Crystals of space group P3m1 that contain sulfur compared by band gaps

Calculations with PBE0 in PySCF provided the band gaps of 8 crystals of space group P3m1 that contain sulfur, which are summarized in the table below. The crystal structures used here had been relaxed beforehand with PBE. Note on the table: the mean atomic mass follows from the formula and is not an output of the calculations.

```
crystal     mean atomic mass (u)  band gap (eV)
CdPbS2                     95.93          2.477
ZnCd2SeS2                  72.22          2.114
Cd2SeS                     83.96          2.098
ZnCdSeS                    72.21          2.046
Cd2HgSeS2                  94.75          1.474
Cd2Hg2SeS3                100.14          1.287
Zn2SeS                     60.45          2.982
Hg2SeS                    128.05          0.000
```

At the upper end of the band gap column stands Zn2SeS with 2.982 eV. At the lower end stands Hg2SeS with 0.000 eV. The band gap and the mean atomic mass tend to move in opposite directions: a larger band gap usually comes with a lower mean atomic mass. An exception is found in CdPbS2 and ZnCdSeS. The band gap is 2.477 eV for CdPbS2 and 2.046 eV for ZnCdSeS, so CdPbS2 has the larger band gap, while its mean atomic mass, 95.93 u, is higher than that of ZnCdSeS, 72.21 u.